Calculated elastic constant C12 and shear modulus of crystals of three elements

We calculated the elastic constant C12 and shear modulus of 7 crystals of three elements with SevenNet-0, using SevenNet, and list them in the following table.

| crystal | structure | C12 (GPa) | shear modulus (GPa) |
|---|---|---|---|
| Cd3Br4F2 | I4/mmm | 20.73 | 8 |
| Li3ZnSn | R3m | 32.70 | 9 |
| Al4CuIr | I422 | 119.23 | 11 |
| VNi4Si10 | R-3m | 119.84 | 24 |
| TiNbCo6 | P4/mmm | 174.07 | 57 |
| Ta2NbN3 | P3 | 245.34 | 81 |
| Hf6TiC7 | R-3m | 145.27 | 148 |

Cd3Br4F2 sits at the bottom of the elastic constant C12 range with 20.73 GPa, and Ta2NbN3 at the top with 245.34 GPa. In most cases, the higher the elastic constant C12, the higher the shear modulus. Exceptions exist. One is TiNbCo6, whose elastic constant C12 of 174.07 GPa is higher than the 145.27 GPa of Hf6TiC7, while its shear modulus of 57 GPa is lower than the 148 GPa of Hf6TiC7.